Here we consider 10 crystals of two elements and report their maximum zone-centre phonon frequency without LO shift, Debye temperature and longitudinal speed of sound, which were calculated at the rigid-ion Morse level with LAMMPS 22 Jul 2025.

| crystal | structure | max. phonon at Γ, no LO shift (cm⁻¹) | elastic Debye temperature (K) | longitudinal speed of sound (km/s) |
|---|---|---|---|---|
| SrO | rock salt | 297.7 | 369.30 | 5.1 |
| SiO2 | R32 | 1041.8 | 446.46 | 6.8 |
| SiO2 | P3_221 | 1052.2 | 550.36 | 5.9 |
| SiO2 | P3_121 | 1052.1 | 550.70 | 5.9 |
| SnO2 | Pbcn | 823.9 | 575.87 | 7.1 |
| CoO | rock salt | 292.2 | 593.45 | 6.6 |
| NiO | rock salt | 356.2 | 654.37 | 7.2 |
| TiO2 | Pbcn | 853.4 | 779.76 | 9.3 |
| Al2O3 | R3m | 882.7 | 800.50 | 9.8 |
| Al2O3 | R-3c | 925.8 | 943.59 | 10.6 |

Crystals with a higher longitudinal speed of sound tend to have a higher Debye temperature as well. An example of an exception is provided by SiO2 (R32) and SiO2 (P3_121). The longitudinal speed of sound is higher for SiO2 (R32) (6.8 km/s) than for SiO2 (P3_121) (5.9 km/s), but the Debye temperature is lower for SiO2 (R32), at 446.46 K against 550.70 K. The mean longitudinal speed of sound is 6.2 km/s among the 3 crystals that contain silicon and 8.0 km/s among the remaining ones. The highest longitudinal speed of sound in the table belongs to Al2O3 (R-3c) (10.6 km/s), and the lowest to SrO (5.1 km/s).